### Density of states near the Fermi level and Fermi velocity of crystals that contain germanium

For 8 crystals that contain germanium, the density of states near the Fermi level and Fermi velocity were calculated with PBEsol using CP2K, and the results are collected in the table below. Prior to these calculations, all structures had been relaxed using PBE.

<table>
<tr><th>crystal</th><th>structure</th><th>DOS within 0.2 eV of the Fermi level (states/eV per atom)</th><th>mean Fermi velocity (×10⁵ m/s)</th></tr>
<tr><td>YPdGe</td><td>half-Heusler</td><td>1.16</td><td>2.5</td></tr>
<tr><td>TaWGe2</td><td>R-3m</td><td>0.84</td><td>3.9</td></tr>
<tr><td>MnGeN2</td><td>P3m1</td><td>0.62</td><td>2.7</td></tr>
<tr><td>ZrNbSiGe</td><td>R3m</td><td>0.58</td><td>3.6</td></tr>
<tr><td>HfGeSnC</td><td>Pmm2</td><td>0.51</td><td>4.3</td></tr>
<tr><td>GeSiC2</td><td>P4/mmm</td><td>0.33</td><td>5.5</td></tr>
<tr><td>SnGeSiC</td><td>Pmm2</td><td>0.28</td><td>8.2</td></tr>
<tr><td>GeSnPbC</td><td>Pmm2</td><td>0.27</td><td>6.9</td></tr>
</table>

Taken as a whole, the table suggests that a lower Fermi velocity usually accompanies a higher density of states near the Fermi level. An exception is TaWGe2 compared with MnGeN2: although the density of states near the Fermi level of TaWGe2 is higher (0.84 states/eV per atom against 0.62 states/eV per atom), its Fermi velocity is higher (3.9 ×10⁵ m/s against 2.7 ×10⁵ m/s). Calculations of this sort leave open whether each of these crystals can be made. Some have so far existed only on paper.